Below are the transverse speed of sound, elastic constant C12 and longitudinal speed of sound of 19 crystals that contain selenium. They were calculated with UPET, using PET-OMat-S.

```
crystal              transverse speed of sound (km/s)  C12 (GPa)  longitudinal speed of sound (km/s)
KNaLi2Se2 (P4mm)                                  2.2        7.7                                 3.8
SnSe (rock salt)                                  2.0       11.1                                 3.6
TlSe (I4/mcm)                                     1.0       13.3                                 2.0
ScTlSe2 (R-3m)                                    1.9       22.6                                 3.4
CdPbSe2 (P6_3mc)                                  1.0       29.0                                 2.5
Cd2TeSe (P3m1)                                    1.6       31.4                                 3.2
MgPb2Te2Se (I4/mmm)                               1.8       33.7                                 3.0
BeCdHgSe3 (P3m1)                                  1.6       34.9                                 3.4
ZnIn3Se3S (Pm-3m)                                 1.9       35.5                                 3.6
Cd3Hg2SeS4 (R3m)                                  1.7       38.0                                 3.5
MgBe3SeS3 (R3m)                                   3.8       38.9                                 6.8
MgCdSeS (P3m1)                                    2.1       39.7                                 4.2
Hg4SeS3 (P-43m)                                   1.6       41.1                                 3.1
Zn4Se3S (P3m1)                                    2.4       41.8                                 4.4
Mg4Cd4Se3S5 (R3m)                                 2.1       41.8                                 4.4
BeAg2SnSe4 (I-4)                                  1.8       43.8                                 3.7
MgHfSe3 (R-3)                                     2.0       45.8                                 3.9
NiSe (zinc blende)                                1.0       83.8                                 3.9
Ni6SbSe2 (I4mm)                                   2.2       89.4                                 4.5
```

As a tendency, the transverse speed of sound was higher for crystals with a higher longitudinal speed of sound. One exception was NiSe: its longitudinal speed of sound was higher than that of ScTlSe2 (3.9 km/s against 3.4 km/s), yet its transverse speed of sound was lower (1.0 km/s against 1.9 km/s). MgBe3SeS3 had the highest longitudinal speed of sound in the table (6.8 km/s), and TlSe had the lowest longitudinal speed of sound (2.0 km/s). Averaged over the 3 crystals that contain beryllium, the longitudinal speed of sound was 4.6 km/s. For the remaining crystals the mean was 3.6 km/s.